# Computed surface energy and mean nearest-neighbour distance for a set of films that contain silicon

Using SevenNet 0.13.0, we computed the surface energy and mean nearest-neighbour distance of 10 films that contain silicon at the SevenNet-l3i5 level. The results are listed in the table.

```
crystal          crystal structure    film  surface energy (J/m²)  mean nearest-neighbour distance (Å)
SiO2(001)                   rutile   9.4 Å                    2.5                               1.7316
HfTaSi(010)                   Ima2  12.6 Å                    2.4                               2.6111
VSi2(0001)                  P6_422   4.2 Å                    1.9                               2.5473
ZrNi2Si2(100)               I4/mmm   5.6 Å                    1.8                               2.3672
WMoSi4(010)                 P2_1/m   6.8 Å                    1.6                               2.5398
CoSi2(111)                fluorite  15.5 Å                    1.3                               2.3075
SnSiO4(100)                 Pmn2_1   7.4 Å                    1.3                               1.8341
HfTiSi2Ge2(100)                 C2   4.4 Å                    1.2                               2.5472
LaSi(100)                     Cmcm  11.5 Å                    1.0                               2.7689
NiSi(001)                    P2_13   6.8 Å                    0.8                               2.3285
```

The largest mean nearest-neighbour distance in the table belongs to LaSi(100) (2.7689 Å) and the smallest mean nearest-neighbour distance to SiO2(001) (1.7316 Å). No systematic correlation between the surface energy and the mean nearest-neighbour distance is apparent in these data.